Calculated density and volume per atom are tabulated for 7 crystals of two elements. Calculations were done with r2SCAN+rVV10 in VASP. No calculation was needed for the mean atomic mass, which follows directly from the formula.

| crystal | density (g/cm³) | mean atomic mass (u) | volume per atom (Å³) |
|---|---|---|---|
| Ta2O5 (Cm) | 8.24 | 63.13 | 12.729 |
| Ge3Sn (P-3m1) | 5.45 | 84.15 | 25.631 |
| Au3Pd (P-6m2) | 17.28 | 174.33 | 16.749 |
| MgTe (zinc blende) | 3.78 | 75.95 | 33.369 |
| MoP (WC type) | 7.34 | 63.46 | 14.347 |
| ReO3 (ReO3 type) | 7.31 | 58.55 | 13.298 |
| ZnO (zinc blende) | 5.74 | 40.69 | 11.766 |

The largest volume per atom is found for MgTe (33.369 Å³), the smallest for ZnO (11.766 Å³). Where the mean atomic mass is higher, the volume per atom is usually larger as well. The trend is not followed by Au3Pd and MgTe. The mean atomic mass of Au3Pd is higher (174.33 u, against 75.95 u for MgTe), while the volume per atom of Au3Pd, at 16.749 Å³, is smaller than the 33.369 Å³ of MgTe. The mean volume per atom is 12.598 Å³ for the 3 crystals that contain oxygen and 22.524 Å³ for all others.